Crystals that contain lead: formation energy, density of states at the Fermi level and mean nearest-neighbour distance

Listed: formation energy, density of states at the Fermi level and mean nearest-neighbour distance of 7 crystals that contain lead. All values were calculated with r2SCAN in the unnamed code.

```
crystal            formation energy (eV/atom)  DOS at the Fermi level (states/eV per atom)  mean nearest-neighbour distance (Å)
MgPb (R-3m)                            -0.087                                          0.3                                 3.13
HgPb2H6 (I4/mmm)                        0.499                                          0.1                                 2.10
In9Pb (C2)                             -0.002                                          0.4                                 3.17
Si9Pb (R3m)                             0.147                                          0.1                                 2.38
Sn9Pb (C2)                              0.119                                          0.4                                 3.03
Si3Ge5Pb2 (I-4m2)                       0.178                                          0.0                                 2.49
ZnPb2H6 (I4/mmm)                        0.377                                          0.1                                 2.05
```

As a rule, the formation energy falls as the mean nearest-neighbour distance rises in this table. Against the tendency, the formation energy of HgPb2H6 is higher than that of ZnPb2H6 (0.499 eV/atom against 0.377 eV/atom), although HgPb2H6 has the larger mean nearest-neighbour distance (2.10 Å against 2.05 Å). The formation energy of HgPb2H6, 0.499 eV/atom, is the highest formation energy in the table. At the other end stands MgPb with -0.087 eV/atom.